This table reports calculated mean nearest-neighbour distance and density for 17 crystals of space group Pm that contain sulfur. The calculations used Stillinger-Weber in LAMMPS. The column for mean atomic mass is derived from the formula and does not depend on the calculations.

| crystal | mean nearest-neighbour distance (Å) | mean atomic mass (u) | density (g/cm³) |
|---|---|---|---|
| Zn3Cd2HgS6 | 2.40 | 68 | 5.07 |
| Zn3HgSeS3 | 2.40 | 71 | 5.42 |
| Zn7HgSe7S | 2.44 | 78 | 5.60 |
| Zn2Cd2Se3S | 2.45 | 78 | 5.31 |
| ZnCd3Se2S2 | 2.49 | 78 | 5.21 |
| Zn2CdHgSe2S2 | 2.44 | 83 | 5.81 |
| Zn8Cd2Te5Se4S | 2.51 | 87 | 5.50 |
| ZnCdHg2S4 | 2.44 | 88 | 6.21 |
| Zn2CdHgSe3S | 2.47 | 89 | 6.06 |
| ZnCd2HgSe2S2 | 2.49 | 89 | 5.93 |
| Cd4Se3S | 2.58 | 90 | 5.54 |
| ZnCd3Te2S2 | 2.52 | 90 | 5.38 |
| Cd5TeSe3S | 2.61 | 96 | 5.63 |
| Zn2Hg2Se3S | 2.45 | 100 | 6.75 |
| Zn2Hg4Te3S3 | 2.53 | 118 | 7.20 |
| Zn2Hg2Te3S | 2.57 | 118 | 6.95 |
| Cd2Hg6Te6SeS | 2.68 | 144 | 7.53 |

A larger mean nearest-neighbour distance generally goes with a higher mean atomic mass in this set. Zn8Cd2Te5Se4S and Zn2Hg2Se3S depart from this tendency. Zn8Cd2Te5Se4S has the larger mean nearest-neighbour distance (2.51 Å against 2.45 Å), yet its mean atomic mass (87 u) is lower than that of Zn2Hg2Se3S (100 u).